### Calculated mean nearest-neighbour distance, formation energy and density for crystals of space group P-6

Using VASP, the mean nearest-neighbour distance, formation energy and density of the 12 crystals of space group P-6 collected in this table were computed with PBEsol.

| crystal | mean nearest-neighbour distance (Å) | formation energy (eV/atom) | density (g/cm³) |
|---|---|---|---|
| Ge3Sn3P5N3 | 2.147 | 0.35 | 4.67 |
| V3Ga3P8 | 2.300 | -0.01 | 3.69 |
| Hf3Zn2Ga3Co | 2.541 | -0.41 | 10.81 |
| Ga2Pt6Ge | 2.491 | -0.42 | 16.83 |
| GaPt6SiGe | 2.482 | -0.51 | 16.66 |
| V3B3N8 | 1.631 | -0.69 | 3.68 |
| VMo2N3 | 2.000 | -0.71 | 7.85 |
| Ti3Co3SiGe2 | 2.397 | -0.73 | 6.98 |
| Hf3Co3SiGe2 | 2.488 | -0.76 | 11.32 |
| Zr3Co3SiGe2 | 2.516 | -0.77 | 7.78 |
| Sc3V3N8 | 1.820 | -1.12 | 3.32 |
| Ta5NbN6 | 2.076 | -1.37 | 13.31 |

Within this set, the formation energy does not follow the mean nearest-neighbour distance in any obvious way. Of all entries, Ta5NbN6 has the lowest formation energy at -1.37 eV/atom, whereas Ge3Sn3P5N3 reaches 0.35 eV/atom, the highest formation energy listed. From calculations of this kind alone, it is not clear that all of these crystals can be made, and some exist only on paper.